**Results for crystals that contain nitrogen: volume per atom and formation energy**

The table lists volume per atom and formation energy for 8 crystals that contain nitrogen, calculated with PET-OMAD-S in UPET 0.3.1. The mean atomic mass is not a result of the calculations, but follows directly from the chemical formula.

```
crystal           mean atomic mass (u)  volume per atom (Å³)  formation energy (eV/atom)
ZrSi5N8 (Pm)                        25                11.493                      −1.173
Sc3AlN4 (P2/c)                      27                10.479                      −1.846
YSc2N3 (P-3m1)                      37                12.167                      −1.982
Cd2SiGeN4 (P2_1)                    48                12.422                      −0.394
Ga2InN3 (Imm2)                      49                12.634                      −0.383
Ti3InN (Pm-3m)                      54                14.286                      −1.007
Hf2Ti2CN (I-4m2)                    80                14.310                      −1.010
TaN (wurtzite)                      97                12.774                      −0.889
```

In most pairs of crystals, the one with the higher mean atomic mass also has the larger volume per atom. The tendency does not hold for Sc3AlN4 and ZrSi5N8. Although the mean atomic mass of Sc3AlN4 is higher (27 u compared with 25 u), its volume per atom of 10.479 Å³ is smaller than the 11.493 Å³ of ZrSi5N8. The largest volume per atom in the table belongs to Hf2Ti2CN (14.310 Å³), the smallest to Sc3AlN4 (10.479 Å³).